**Maximum gap near the Fermi level and change in volume per atom computed for point defects in crystals that contain carbon**

The table lists maximum gap near the Fermi level and change in volume per atom for 14 point defects in crystals that contain carbon, calculated with PBEsol in GPAW.

```
crystal  crystal structure                                           defect  max. gap near the Fermi level (eV)  change in volume (%)
Si3GeC2                 C2                                           25% As                                0.22                 −0.51
VGaC2               P6_3mc                                         12.5% Hg                                0.22                  1.68
Na2PdC2              P-3m1  25% B, −1.2% biaxial strain in the (0001) plane                                0.31                  1.60
HfSiC2                P3m1                                            25% N                                0.50                 −1.18
TiSi3C4              P-4m2                       Sc-doped, cell of 32 atoms                                0.78                  1.24
SiC3                  P3m1                       As-doped, cell of 36 atoms                                0.82                  0.51
Al2CS                  R3m                       As-doped, cell of 28 atoms                                1.00                  1.27
SiC                   P3m1                                             5% B                                1.04                  1.08
ZrSiC2                 R3m                       Hf-doped, cell of 28 atoms                                1.11                 −0.09
Si4SnC5               P3m1                       Sc-doped, cell of 40 atoms                                1.15                 −0.63
Si3SnC4              P-43m                       Ga-doped, cell of 32 atoms                                1.41                  1.38
GeC                   P3m1                                            5% Sb                                1.66                  1.52
Si4PbC5                I-4                                            20% N                                2.14                 −1.15
SiCO4               C222_1                       Ge-doped, cell of 24 atoms                                4.85                  1.33
```

The largest value of change in volume per atom is found for VGaC2 with 12.5% Hg, the smallest for HfSiC2 with 25% N. The two values are 1.68 % and −1.18 %. In this set of crystals, maximum gap near the Fermi level shows no clear dependence on change in volume per atom.